Shear modulus, minimum optical phonon frequency and Debye temperature across crystals that contain selenium

This table lists 10 crystals that contain selenium. For each one it gives the shear modulus, minimum optical phonon frequency and Debye temperature. All values were calculated with WC in SIESTA.

\begin{tabular}{lrrr}
\hline
crystal & shear modulus (GPa) & min. optical phonon at Γ (cm⁻¹) & elastic Debye temperature (K) \\
\hline
FeRuSe4 (P2/m) & 90 & 133 & 440.43 \\
LiSbSe2 (R-3m) & 29 & 78 & 276.50 \\
Al2GaInSe6 (R3) & 31 & 73 & 286.37 \\
Cd2PbSe2S (P-3m1) & 31 & 62 & 239.28 \\
Sn2SeO3 (R-3m) & 42 & 58 & 343.57 \\
Ga3CuP2Se2 (P-4m2) & 37 & 53 & 332.58 \\
Zn4TeSe2S (Pmm2) & 25 & 45 & 256.27 \\
Li2HgSiSe4 (I-42m) & 12 & 31 & 181.60 \\
HgCdSe2 (P-4m2) & 12 & 26 & 145.10 \\
Sn3TeSe2 (Immm) & 27 & -41 & 226.11 \\
\hline
\end{tabular}

The minimum optical phonon frequency runs from −41 cm⁻¹ for Sn3TeSe2 up to 133 cm⁻¹ for FeRuSe4. Now compare the minimum optical phonon frequency with the Debye temperature. A higher minimum optical phonon frequency mostly comes with a higher Debye temperature.

The trend isn't perfect. Compare LiSbSe2 with Sn2SeO3. Minimum optical phonon frequency: 78 cm⁻¹ and 58 cm⁻¹. Debye temperature: 276.50 K and 343.57 K. So LiSbSe2 has the higher minimum optical phonon frequency, but its Debye temperature is lower. Here's another one. Cd2PbSe2S has the higher minimum optical phonon frequency, 62 cm⁻¹ against 53 cm⁻¹ for Ga3CuP2Se2. But its Debye temperature is lower: 239.28 K against 332.58 K.

A quick word on the phonon table. We write imaginary frequencies as negative numbers. If you see one, the structure is not stable as it stands.